### Crystals of space group Cmcm: formation energy and minimum optical phonon frequency

Here are 8 crystals of space group Cmcm with their formation energy and minimum optical phonon frequency. These values come from PBE calculations run in the unnamed code.

| crystal | formation energy (eV/atom) | min. optical phonon at Γ (cm⁻¹) |
|---|---|---|
| VPO4 | −2.203 | 185 |
| Cu3Se2S | −0.176 | 25 |
| Au2PbP2 | −0.168 | 20 |
| Au2PbSb2 | 0.162 | −33 |
| Au2SiP2 | 0.114 | −93 |
| Ni3Se2S | −0.173 | −93 |
| TaPO4 | −2.097 | −179 |
| NbPO4 | −2.154 | −277 |

In this set, Au2PbSb2 has the highest formation energy, 0.162 eV/atom, and VPO4 the lowest, −2.203 eV/atom. Sorting by minimum optical phonon frequency doesn't put the formation energy values in any recognisable order for this table. Take VPO4 −2.203 eV/atom, NbPO4 −2.154 eV/atom, TaPO4 −2.097 eV/atom. Only one element changes, moving down the periodic table, and the formation energy goes up at each step.

A quick word on the table: negative phonon frequencies are really imaginary frequencies, written with a minus sign by convention. Any such mode means that the structure isn't stable in this form.